Results for crystals of space group R-3m: elastic constant C44 and density

Below are calculated values of the elastic constant C44 and density for 9 crystals of space group R-3m. The method is LDA, and the program is SIESTA 5.4.2. As is usual for LDA, the volumes are likely slightly too small and the densities slightly too high.

```
crystal	C44 (GPa)	density (g/cm³)
Bi2Te2S	29.7	7.74
PbSnS2	58.3	6.62
Pb2TeSe	50.1	8.45
In2S3	19.3	5.12
SrSi2	47.8	3.46
LiAgH2	33.4	5.50
AlAg	35.1	7.08
Sn2TeSe	53.2	6.49
Bi2S3	35.4	6.99
```

Knowing the density of a crystal here says little about its elastic constant C44. Of all crystals in the table, PbSnS2 has the highest elastic constant C44, at 58.3 GPa. The lowest elastic constant C44 belongs to In2S3, at 19.3 GPa.